For 13 point defects in crystals that contain copper, the change in volume per atom and distance to the site's neighbours given in the table were obtained from r2SCAN calculations performed with GPAW.

<table>
<tr><th>crystal</th><th>crystal structure</th><th>defect</th><th>change in volume (%)</th><th>mean distance to neighbours (Å)</th></tr>
<tr><td>Cu3PSe4</td><td>Pmn2_1</td><td>16.7% Hg</td><td>5.892</td><td>2.7197</td></tr>
<tr><td>Ti2CuAu</td><td>P4mm</td><td>25% Zr</td><td>5.132</td><td>2.9816</td></tr>
<tr><td>CsCu4S3</td><td>P4/mmm</td><td>16.7% Cl</td><td>4.829</td><td>2.7634</td></tr>
<tr><td>CuInS2</td><td>I-42d</td><td>25% Mo</td><td>4.233</td><td>2.2948</td></tr>
<tr><td>Cu3Ag</td><td>C2/m</td><td>8.33% Pd</td><td>1.876</td><td>2.6719</td></tr>
<tr><td>Cu5AuSn6</td><td>P-3m1</td><td>16.7% Sb</td><td>0.594</td><td>2.7794</td></tr>
<tr><td>InCuAgPt</td><td>Pmmm</td><td>25% Zn</td><td>0.418</td><td>2.8403</td></tr>
<tr><td>VCu3Se4</td><td>P-43m</td><td>12.5% As</td><td>0.110</td><td>2.3722</td></tr>
<tr><td>InCuSe2</td><td>I-42d</td><td>25% Be</td><td>−0.487</td><td>2.2685</td></tr>
<tr><td>Cu5AuSn2</td><td>Amm2</td><td>25% As</td><td>−1.629</td><td>2.7667</td></tr>
<tr><td>Cu2SeBr</td><td>R3m</td><td>25% Cl</td><td>−1.750</td><td>2.4221</td></tr>
<tr><td>CuSe2</td><td>Pnnm</td><td>25% S</td><td>−3.992</td><td>2.4049</td></tr>
<tr><td>CuAu7</td><td>Fm-3m</td><td>14.3% Ni</td><td>−5.643</td><td>2.8407</td></tr>
</table>

The distance to the site's neighbours is largest for Ti2CuAu with 25% Zr (2.9816 Å) and smallest for InCuSe2 with 25% Be (2.2685 Å). The change in volume per atom does not follow the distance to the site's neighbours in any evident way across this set. For the 4 crystals that contain gold, the mean distance to the site's neighbours amounts to 2.8421 Å, whereas the other crystals have a mean of 2.5286 Å.